For 9 crystals that contain manganese, the table gives the volume per atom and maximum atomic spin moment as obtained from PBE calculations carried out with VASP 6.6.1. The mean atomic mass in the table is not a result of the calculations but follows directly from the chemical formula.

| crystal | structure | volume per atom (Å³) | mean atomic mass (u) | max. spin moment of an atom (μB) |
|---|---|---|---|---|
| Mn2WP12 | C2/c | 14.54 | 44 | 0.0 |
| Mn3Cd2Ni3C2 | P4mm | 11.97 | 59 | 2.3 |
| V6Mn16Rh7 | Fm-3m | 14.85 | 66 | 3.1 |
| Mn6Bi4C | P6_3/mmc | 18.60 | 107 | 3.1 |
| Mn2FeCo2Ni2Cu | P4mm | 11.69 | 58 | 3.2 |
| Mg2MnCo | P6_3cm | 16.09 | 41 | 3.3 |
| MnFe2Ni8Pd | P4mm | 11.63 | 62 | 3.4 |
| SrMnBiAs | I4/mmm | 26.69 | 107 | 3.6 |
| Mn3O4 | I4_1/amd | 11.65 | 33 | 4.3 |

The maximum atomic spin moment does not follow the volume per atom in any recognisable way here.